For 11 crystals of space group R-3c, the table gives the formation energy and band gap. These are calculated values, obtained with LDA in VASP. The mean atomic mass column is derived from the formula and is not a computed property.

```
crystal    mean atomic mass (u)  formation energy (eV/atom)  band gap (eV)
Sr3MgIrO6                    52                      -2.671           0.00
Ag2Cl3                       64                      -0.537           0.00
Sr3CdIrO6                    60                      -2.361           0.00
YCoO3                        39                      -2.699           0.20
LiBiO3                       53                      -1.536           0.79
Ba3NaBiO6                    67                      -2.412           2.06
W2Pb3O9                      81                      -2.015           2.64
Sr3W2O9                      55                      -3.004           3.24
LaAlO3                       43                      -3.785           3.90
ScAlO3                       24                      -3.634           3.97
YAlO3                        33                      -3.784           5.06
```

Looking down the table, you will see that a smaller band gap mostly comes with a higher formation energy, although not in every case. LiBiO3 runs against this trend. Its formation energy is higher than that of Sr3MgIrO6 (-1.536 eV/atom against -2.671 eV/atom), yet its band gap is larger (0.79 eV against 0.00 eV). The series ScAlO3 3.97 eV, YAlO3 5.06 eV, LaAlO3 3.90 eV replaces one element by the next one down its group each time. The band gap does not change in one direction throughout. Among these crystals, 3 contain aluminium. Their mean band gap is 4.31 eV, while the rest have a mean band gap of 1.12 eV. With LDA, calculated band gaps usually come out too small compared with measurement.